**Table of density of states near the Fermi level and density for a set of crystals of four elements**

This table brings together the density of states near the Fermi level and density of 9 crystals of four elements. The numbers come from calculations with LAK in VASP. The mean atomic mass in the table is not a calculated result but follows directly from each formula.

\begin{tabular}{lrrr}
\hline
crystal & DOS within 0.2 eV of the Fermi level (states/eV per atom) & mean atomic mass (u) & density (g/cm³) \\
\hline
Ta4PtSnC4 (P3m1) & 0.6 & 109 & 11.1 \\
ZrTiSiGe (Pm) & 0.3 & 60 & 5.8 \\
NaSrTa2O6 (Cmmm) & 0.2 & 57 & 7.3 \\
Zr2Hf2CN3 (R-3m) & 0.3 & 74 & 10.0 \\
TiCoPt2Si4 (Pm) & 0.3 & 76 & 8.6 \\
Ti2NbNi2Si3 (Pm) & 0.8 & 49 & 5.6 \\
Zr2HfNbSi4 (Pmm2) & 0.4 & 71 & 6.5 \\
TiCu2AgMo (I4mm) & 0.9 & 76 & 8.2 \\
Ti4AlGeC2 (P-6m2) & 0.4 & 39 & 4.7 \\
\hline
\end{tabular}

- The density spans from 4.7 g/cm³ for Ti4AlGeC2 up to 11.1 g/cm³ for Ta4PtSnC4.
- Sorting the table by density shows that the mean atomic mass mostly increases along with it, in the sense that a higher density tends to go with a higher mean atomic mass.
- Compare Zr2Hf2CN3 with TiCu2AgMo: the density is higher for Zr2Hf2CN3 (10.0 g/cm³ against 8.2 g/cm³), while the mean atomic mass is lower (74 u against 76 u).
- For TiCu2AgMo the atoms are heavier than for Zr2Hf2CN3, yet the density is lower. The larger volume per atom explains this: 15.33 Å³ for TiCu2AgMo against 12.34 Å³ for Zr2Hf2CN3.
- The 5 crystals that contain titanium have a mean density of 6.6 g/cm³, compared with 8.7 g/cm³ for the rest.